### Results for crystals of space group Pmm2 that contain oxygen: band gaps

PBEsol calculations in Quantum ESPRESSO 7.5 give the band gaps shown below for 8 crystals of space group Pmm2 that contain oxygen. The geometries come from an earlier PBE relaxation. Only the mean atomic mass is not a calculated quantity, as it is set by the formula.

| crystal | mean atomic mass (u) | band gap (eV) |
|---|---|---|
| LiNbSO | 36.98 | 0.00 |
| Ca2ScTaO6 | 40.21 | 2.89 |
| KLaZr2O6 | 45.64 | 3.25 |
| BaSrZrTiO6 | 46.00 | 2.39 |
| Zr2HfNbO8 | 48.49 | 0.00 |
| Ba2NbFeO6 | 51.94 | 0.00 |
| RbTiSeO | 57.08 | 0.00 |
| KLaHf2O6 | 63.10 | 3.59 |

Across these crystals, the band gap says little about the mean atomic mass. Mean band gap: 0.00 eV for the 3 crystals that contain niobium, 2.42 eV for the others.